Each row holds one of 13 crystals that contain cobalt. The columns give Fermi velocity and formation energy. The values come from calculations with HSE06 in the unnamed plane-wave code.

```
crystal	structure	mean Fermi velocity (×10⁵ m/s)	formation energy (eV/atom)
In2Co	P4/mmm	8.0	0.1960
Ba3Co	Cmmm	4.0	0.4779
CoS	NiAs type	5.1	-0.2548
CoSn	NiAs type	7.3	0.3170
TiAlCo2	P4/mmm	4.0	-0.2948
CoSi2	fluorite	9.9	-0.3244
CoCuAgSn	Pmmm	6.0	0.3337
CoGe2	I4/mmm	7.2	0.4239
CoPtSi	half-Heusler	9.4	-0.4413
Al2CoIr	Heusler	4.2	-0.8262
CoN	zinc blende	5.9	0.6352
CoW	Pmma	5.1	0.5100
CoGe2	fluorite	8.1	0.0486
```

In this table the Fermi velocity and the formation energy show no clear relation.